# Band gaps for a set of crystals of space group P3_121

For this exercise we took 7 crystals of space group P3_121 and calculated their band gaps with G0W0@PBE, using VASP. The results are in the table. We did not relax the structures in this step. They had already been relaxed with PBE. The column with the mean atomic mass was taken from the formulas, not from the calculations.

| crystal | mean atomic mass (u) | band gap (eV) |
|---|---|---|
| Te | 127.60 | 0.454 |
| SnO2 | 50.24 | 3.400 |
| S | 32.06 | 4.322 |
| GeO2 | 34.88 | 5.693 |
| BeBr2 | 56.27 | 7.364 |
| SiO2 | 20.03 | 8.700 |
| BeF2 | 15.67 | 12.763 |

The mean atomic mass and the band gap tended to move in opposite directions. Crystals whose mean atomic mass was higher mostly had a band gap that was smaller. Not all crystals followed this. Compared with S, BeBr2 had a higher mean atomic mass, 56.27 u against 32.06 u, and still a larger band gap, 7.364 eV against 4.322 eV. Of all the crystals, BeF2 had the largest band gap (12.763 eV), while Te had the smallest (0.454 eV).